Films that contain zirconium: mean nearest-neighbour distance and surface energy

This table gathers calculated mean nearest-neighbour distance and surface energy for 10 films that contain zirconium. The calculations were done in UPET with PET-OMat-S.

```
crystal         crystal structure   film  mean nearest-neighbour distance (Å)  surface energy (J/m²)
Zr2InCo2(100)              P4/mbm  3.5 Å                                2.453                    1.5
Zr2Ti2VN5(010)               Imm2  6.5 Å                                2.123                    1.1
MgZr3(111)             Cu3Au type  5.1 Å                                2.976                    1.3
LuZrSb(100)                I4/mmm  6.4 Å                                3.020                    1.2
Zr2Zn(101)                 I4/mmm  6.3 Å                                2.962                    1.6
ZrHfNiP(010)               P2_1/m  5.4 Å                                2.442                    2.0
ZrHfSi2(010)               P2_1/m  5.7 Å                                2.556                    1.8
ZrTaSi4(110)                 F222  6.4 Å                                2.522                    2.1
Zr3Ga2(100)                P4/mbm  3.7 Å                                2.837                    1.9
ZrHfNbN3(010)                Imm2  8.9 Å                                2.185                    1.2
```

The mean nearest-neighbour distance spans from 2.123 Å for Zr2Ti2VN5(010) to 3.020 Å for LuZrSb(100). Knowing the surface energy of a crystal here tells us little about its mean nearest-neighbour distance.